## Films with (11-20) faces: band gap, electron affinity and ionisation energy

The table below lists band gap, electron affinity and ionisation energy for 7 films with (11-20) faces, calculated with TASK in VASP 6.6.1. Before the calculations, each structure was relaxed with HSE06.

| crystal | crystal structure | film | band gap (eV) | electron affinity (eV) | ionisation energy (eV) |
|---|---|---|---|---|---|
| AlCdAsSe(11-20) | R3m | 8.2 Å | 2.9 | 3.02 | 5.9 |
| GaSiO3(11-20) | P-31m | 9.4 Å | 5.0 | 2.73 | 7.7 |
| MgTe(11-20) | NiAs type | 6.3 Å | 2.8 | 2.89 | 5.7 |
| MgZn2P2(11-20) | P-3m1 | 9.8 Å | 1.7 | 2.94 | 4.7 |
| SrMg2As2(11-20) | P-3m1 | 17.6 Å | 2.6 | 1.68 | 4.3 |
| MgS(11-20) | wurtzite | 14.1 Å | 5.9 | 1.00 | 6.9 |
| ZnAlAsSe(11-20) | R3m | 6.0 Å | 1.8 | 3.92 | 5.8 |

GaSiO3(11-20) has the highest ionisation energy, 7.7 eV, and SrMg2As2(11-20) the lowest, 4.3 eV. The table shows a tendency for band gap to be larger where ionisation energy is higher. GaSiO3(11-20) and MgS(11-20) do not fit this pattern. Ionisation energy is higher for GaSiO3(11-20) (7.7 eV against 6.9 eV), while its band gap is smaller (5.0 eV against 5.9 eV). The 4 entries that contain magnesium have an average ionisation energy of 5.4 eV, compared with 6.5 eV for all other entries.